## Computed density, maximum zone-centre phonon frequency without LO shift, elastic constant C33 and elastic constant C12 for a set of crystals of three elements

The table lists the density, maximum zone-centre phonon frequency without LO shift, elastic constant C33 and elastic constant C12 of 8 crystals of three elements, which I calculated with SevenNet-l3i5 in SevenNet.

| crystal | structure | density (g/cm³) | max. phonon at Γ, no LO shift (cm⁻¹) | C33 (GPa) | C12 (GPa) |
|---|---|---|---|---|---|
| La3AlO6 | R32 | 5.728 | 582.8 | 140.51 | 114 |
| NbAlO2 | R-3m | 6.220 | 796.1 | 675.75 | 160 |
| Sr5AlHg4 | P4/mmm | 6.548 | 129.9 | 43.98 | 22 |
| Ir3Sn2S2 | R-3m | 11.245 | 348.8 | 153.83 | 102 |
| Mg4ZnO5 | R-3m | 4.131 | 607.9 | 285.82 | 86 |
| Sc2ZnO4 | R3m | 4.127 | 622.2 | 223.16 | 145 |
| HfWN2 | P-6m2 | 14.370 | 535.1 | 598.60 | 319 |
| Ga5BiSb4 | R3m | 5.716 | 177.8 | 52.89 | 13 |

Of all entries, NbAlO2 shows the highest maximum zone-centre phonon frequency without LO shift, at 796.1 cm⁻¹, while the lowest maximum zone-centre phonon frequency without LO shift belongs to Sr5AlHg4, at 129.9 cm⁻¹. Broadly, the maximum zone-centre phonon frequency without LO shift rises with the elastic constant C33 across the table, though not in every case. HfWN2 and Sc2ZnO4 go against this. HfWN2 has the higher elastic constant C33 of the two (598.60 GPa against 223.16 GPa), but its maximum zone-centre phonon frequency without LO shift of 535.1 cm⁻¹ is lower than the 622.2 cm⁻¹ of Sc2ZnO4.